For 21 crystals of space group P3m1 that contain sulfur, the band gap, density and mean nearest-neighbour distance were calculated with PBE using VASP, and the results are gathered in the following table. Unlike the other columns, the mean atomic mass is not calculated but simply follows from the formula of each crystal.

| crystal | band gap (eV) | density (g/cm³) | mean nearest-neighbour distance (Å) | mean atomic mass (u) |
|---|---|---|---|---|
| MgS | 3.37 | 2.0 | 2.46 | 28.18 |
| MgZn2S3 | 2.23 | 3.3 | 2.38 | 41.87 |
| Mg2Zn4Se5S | 1.47 | 4.2 | 2.48 | 61.42 |
| MgZn5Se3S3 | 1.42 | 4.2 | 2.41 | 57.02 |
| Mg3ZnHg2S6 | 1.00 | 4.2 | 2.46 | 60.99 |
| ZnSn2S3 | 0.99 | 3.7 | 2.52 | 66.50 |
| ZnPbS2 | 0.93 | 5.2 | 2.49 | 84.17 |
| Ge2SnTe2S | 0.59 | 5.5 | 2.81 | 91.87 |
| MnZnS2 | 0.25 | 3.6 | 2.39 | 46.11 |
| Zn3Cd3TeS5 | 0.20 | 4.6 | 2.44 | 68.44 |
| Hg4Sn2TeS5 | 0.00 | 7.8 | 2.83 | 110.64 |
| Zn3Pb3TeS5 | 0.00 | 5.3 | 2.53 | 92.14 |
| ZrHfSnS6 | 0.00 | 4.9 | 2.64 | 64.53 |
| ZrHfTiS6 | 0.00 | 5.1 | 2.52 | 56.66 |
| CdHgTeS | 0.00 | 6.2 | 2.65 | 118.16 |
| MgZn5TeS5 | 0.00 | 4.0 | 2.40 | 53.26 |
| Zn3Hg5SeS7 | 0.00 | 6.3 | 2.49 | 93.91 |
| Co2Pd2Te2SeS | 0.00 | 8.1 | 2.54 | 87.12 |
| Cd3TeSeS | 0.00 | 5.2 | 2.66 | 95.98 |
| Mg4As2S | 0.00 | 2.4 | 2.48 | 39.87 |
| Zn2HgSeS2 | 0.00 | 5.6 | 2.44 | 79.07 |

On the whole, crystals with a higher mean atomic mass also tend to have a higher density, although the tendency is not without exceptions. ZnSn2S3 runs against this tendency: its mean atomic mass of 66.50 u is higher than that of ZrHfTiS6 (56.66 u), yet its density, 3.7 g/cm³, is lower than the 5.1 g/cm³ found for ZrHfTiS6. The lower density of ZnSn2S3 compared with ZrHfTiS6, despite its heavier atoms, follows from the volume per atom, which is 29.933 Å³ for ZnSn2S3 and only 18.405 Å³ for ZrHfTiS6. Another case runs against the trend. Although the mean atomic mass of Cd3TeSeS is higher than that of Co2Pd2Te2SeS (95.98 u versus 87.12 u), the density of Cd3TeSeS is lower, at 5.2 g/cm³ compared with 8.1 g/cm³. Although the atoms of Cd3TeSeS are heavier, it is the less dense of the two, because they take up more room, with a volume per atom of 30.557 Å³ against 17.836 Å³ for Co2Pd2Te2SeS. Of all the crystals listed, Co2Pd2Te2SeS shows the highest density (8.1 g/cm³), while the lowest density belongs to MgS (2.0 g/cm³).